Calculated substitution energy, distance to the site's neighbours and change in volume per atom for chlorine-doped crystals that contain sulfur

Using SevenNet with SevenNet-0+D3(BJ), we obtained the substitution energy, distance to the site's neighbours and change in volume per atom of 12 chlorine-doped crystals that contain sulfur, listed in the table below.

```
crystal,crystal structure,defect,substitution energy (eV),mean distance to neighbours (Å),change in volume (%)
Na4SeSO8,F222,"Cl-doped, cell of 28 atoms",1.072,2.5805,6.467
Sb4Se3S3,Pm,"Cl-doped, cell of 40 atoms",-0.713,2.8364,0.606
Cd8Se3S5,P3m1,"Cl-doped, cell of 48 atoms",-0.449,2.7844,0.577
ZrHf2Se3S3,P3m1,"Cl-doped, cell of 36 atoms",-0.415,2.6292,0.077
W3MoSe3S5,P3m1,"Cl-doped, cell of 36 atoms",-0.003,2.5203,-0.071
ZrHf2Se4S2,Cm,"Cl-doped, cell of 27 atoms",-0.952,2.6529,-0.108
Zn2SeS,P3m1,"Cl-doped, cell of 32 atoms",-0.178,2.5466,-0.140
Ga2In2SeS3,P3m1,"Cl-doped, cell of 32 atoms",-0.442,2.6618,-0.182
WSeS,P3m1,"Cl-doped, cell of 36 atoms",-0.053,2.5356,-0.237
ZrHf3Se5S3,Cm,"Cl-doped, cell of 24 atoms",-0.800,2.6223,-0.407
Hf4TeSe6S,Pm,"Cl-doped, cell of 24 atoms",-0.622,2.6312,-0.417
HfS2,CdI2 type,"Cl-doped, cell of 27 atoms",-0.650,2.6362,-0.460
```

The table shows a tendency for the substitution energy to drop as the distance to the site's neighbours rises. An exception appears between Cl-doped Ga2In2SeS3 (distance to the site's neighbours 2.6618 Å, substitution energy -0.442 eV) and Cl-doped ZrHf3Se5S3 (distance to the site's neighbours 2.6223 Å, substitution energy -0.800 eV). The distance to the site's neighbours is larger for Cl-doped Ga2In2SeS3, but its substitution energy is higher. The 5 crystals that contain hafnium have a mean substitution energy of -0.688 eV, the others one of -0.109 eV.

Energies below refer to neutral defects, with atoms added or removed by exchange with the pure elements.